The table below lists the distance to the site's neighbours, change in volume per atom and gap between filled and empty levels of 7 point defects in crystals that contain oxygen, all calculated with HSE06 in the unnamed plane-wave code.

\begin{tabular}{lrrrrr}
\hline
crystal & crystal structure & defect & mean distance to neighbours (Å) & change in volume (\%) & gap between filled and empty levels (eV) \\
\hline
PbTiO3 & P4mm & 12.5\% V & 1.9021 & 0.478 & 3.2 \\
Ta2O5 & Cmmm & 2\% Se & 2.5404 & 0.324 & 2.4 \\
LiTaO3 & R3c & 12.5\% Ga & 1.9693 & -0.228 & 1.5 \\
Nb2O5 & C2/c & H-doped, cell of 28 atoms & 2.1911 & 0.833 & 1.2 \\
ZnGeO3 & R3c & In-doped, cell of 40 atoms & 2.0690 & 3.480 & 0.0 \\
Sr2TiO4 & I4/mmm & Ta-doped, cell of 63 atoms & 1.9694 & 0.961 & 0.0 \\
BaZrO3 & cubic perovskite & 16.7\% P & 2.6124 & 11.666 & 0.0 \\
\hline
\end{tabular}

The gaps between filled and empty levels and changes in volume per atom broadly run against each other: where the gap between filled and empty levels is larger, the change in volume per atom is mostly smaller. PbTiO3 with 12.5% V and LiTaO3 with 12.5% Ga run counter to this tendency. PbTiO3 with 12.5% V has the larger gap between filled and empty levels of the two, 3.2 eV against 1.5 eV, but a larger change in volume per atom, 0.478 % against -0.228 %.